**Table of elastic constant C11, volume per atom and elastic constant C44 for crystals of three elements**

Here you find 17 crystals of three elements with their elastic constant C11, volume per atom and elastic constant C44, each calculated with PET-OMAD-S in UPET 0.3.1.

```
crystal,C11 (GPa),volume per atom (Å³),C44 (GPa)
MoTeO6 (P4/mmm),501,14.3,58.6
Ta2NbC3 (I4/mmm),488,11.0,110.2
TiMoN2 (R-3m),441,9.6,182.6
Y3ZrB8 (P6/mmm),381,11.3,170.3
Ti5NbC3 (P31m),327,13.1,34.8
PdWGe (P-62m),320,14.9,97.2
Ta2PtRu (I4/mmm),306,15.7,105.9
SrCuO2 (P4/mmm),259,12.9,48.7
Ti2GaB (P6_3/mmc),180,14.3,83.3
NbAl6W (P4/mmm),173,15.2,90.0
Y3InC (Pm-3m),166,23.0,59.5
TiTaCu2 (P-6m2),150,14.5,35.8
Al5AsP4 (I-4m2),143,20.9,53.9
TaAgP2 (R-3m),122,16.4,9.3
SrCa4S5 (R-3m),107,23.2,45.9
SiSnP2 (I-42d),106,21.1,17.8
Li3MgCd4 (P-4m2),91,18.4,44.9
```

Of all entries, TiMoN2 shows the highest elastic constant C44 (182.6 GPa) and TaAgP2 the lowest (9.3 GPa). Sort the table by elastic constant C11, and the elastic constant C44 mostly increases along with it. Ti5NbC3 does not fit this tendency: its elastic constant C11 is higher than that of Y3InC (327 GPa against 166 GPa), yet its elastic constant C44 is lower, 34.8 GPa against 59.5 GPa. Compare MoTeO6 and Ta2PtRu as well. Of the two, MoTeO6 shows the higher elastic constant C11, 501 GPa against 306 GPa, and still its elastic constant C44 of 58.6 GPa is lower than the 105.9 GPa of Ta2PtRu. Averaged over the 3 crystals that contain phosphorus, the elastic constant C44 comes to 27.0 GPa. The other crystals give a mean of 83.4 GPa.